For 13 crystals that contain vanadium, density and degree of spin polarisation near the Fermi level as calculated with r2SCAN+rVV10 using VASP.

```
crystal   structure  density (g/cm³)  degree of spin polarisation (%)
VPb3          Pm-3n           10.551                                7
VPt2Te6        C2/m            8.626                               19
VPt2Se6        C2/m            8.052                               46
VGe3          Pm-3n            6.866                                8
VWSe2S2        P3m1            6.596                               50
VPt2S6         C2/m            6.368                               64
VPtS4          P2/m            5.637                               67
VWS4          P-6m2            5.631                               56
ZrVSe4         P2/m            5.519                               65
VCrSe2S2       P3m1            4.923                               41
NbVO4         I-4m2            4.685                               84
VSi3          Pm-3n            4.270                               65
VSnS4          C2/m            3.989                               88
```

Density tends to fall as degree of spin polarisation near the Fermi level rises in this table. Against the trend, VPt2S6 has a higher degree of spin polarisation near the Fermi level than VCrSe2S2, 64 % against 41 %, while its density of 6.368 g/cm³ is higher than the 4.923 g/cm³ of VCrSe2S2.